# Table of calculated mean nearest-neighbour distance, electron affinity and band gap: films that contain magnesium

The table lists the mean nearest-neighbour distance, electron affinity and band gap of 11 films that contain magnesium, calculated with r2SCAN+rVV10 in the unnamed plane-wave code.

```
crystal,crystal structure,film,mean nearest-neighbour distance (Å),electron affinity (eV),band gap (eV)
BaMg2As2(11-20),P-3m1,13.4 Å,2.77,2.53,1.690
Mg2AlAgS4(100),I-42m,8.5 Å,2.29,4.56,1.938
Mg2ZnO3(010),Immm,4.3 Å,2.10,2.27,2.889
MgO(110),rock salt,11.9 Å,2.04,2.20,2.661
NaMgF3(001),Pnma,10.7 Å,2.01,1.60,6.816
Mg2ZnHgO4(010),Amm2,12.0 Å,1.96,4.83,0.849
MgZnO2(010),Pmc2_1,16.8 Å,1.94,3.06,2.112
MgZn3O4(11-20),P3m1,4.9 Å,1.90,3.66,2.263
MgTiO3(0001),R-3,9.2 Å,1.88,1.93,4.110
MgNiO3(0001),R-3,4.5 Å,1.86,2.82,1.854
MgVO3(010),Cmcm,5.1 Å,1.81,3.33,1.736
```

Mg2ZnHgO4(010) marks the lower end of the band gap values with 0.849 eV, and NaMgF3(001) the upper end with 6.816 eV. Ranking the crystals by band gap and by electron affinity gives broadly opposite orders, with a larger band gap usually meaning a smaller electron affinity.

MgZn3O4(11-20) departs from this tendency: its band gap is larger than that of BaMg2As2(11-20) (2.263 eV against 1.690 eV), yet its electron affinity is larger (3.66 eV against 2.53 eV). The comparison of Mg2AlAgS4(100) with MgVO3(010) gives another counterexample. Although Mg2AlAgS4(100) has the larger band gap of the two (1.938 eV against 1.736 eV), its electron affinity is larger than that of MgVO3(010), at 4.56 eV against 3.33 eV.